Calculated net spin moment per atom, degree of spin polarisation near the Fermi level and density of states near the Fermi level of crystals that contain silicon

This table collects r2SCAN+rVV10 results for the net spin moment per atom, degree of spin polarisation near the Fermi level and density of states near the Fermi level of 10 crystals that contain silicon. I performed the calculations with VASP. The structures used here had been relaxed beforehand with PBEsol, a different method. The mean atomic mass in the table is not a result of the calculations but follows directly from each formula.

```
crystal             net moment per atom (μB)  degree of spin polarisation (%)  DOS within 0.2 eV of the Fermi level (states/eV per atom)  mean atomic mass (u)
Co3RuSi3Ge (R3)                        0.152                               56                                                      0.413                 54.34
Co5Si3Ge2 (P2/m)                       0.366                               28                                                      0.394                 52.42
Ca2FeMoSi2 (P-4m2)                     0.372                               40                                                      0.473                 48.02
LaMnSi2 (Cmcm)                         0.506                                3                                                      0.308                 62.50
Co2Pd3Pt2Si (Pm)                       0.587                               43                                                      0.611                106.92
NbMnSi (P-62m)                         0.788                               36                                                      0.857                 58.64
MnPdSi (P-62m)                         1.002                               59                                                      0.517                 63.15
GdOs2Si2 (I4/mmm)                      1.440                               12                                                      0.548                118.78
GdNi2Si2 (I4/mmm)                      1.461                               18                                                      0.613                 66.16
Fe3Si (Fm-3m)                          1.513                               29                                                      0.677                 48.91
```

The net spin moment per atom ranges from 0.152 μB for Co3RuSi3Ge to 1.513 μB for Fe3Si. A larger net spin moment per atom mostly goes along with a higher density of states near the Fermi level in this set.

Compare LaMnSi2 and Co3RuSi3Ge. The net spin moment per atom of LaMnSi2 is larger (0.506 μB against 0.152 μB), but its density of states near the Fermi level is lower (0.308 states/eV per atom against 0.413 states/eV per atom), contrary to the tendency. The 3 crystals that contain cobalt have a mean net spin moment per atom of 0.368 μB, against 1.012 μB for the rest.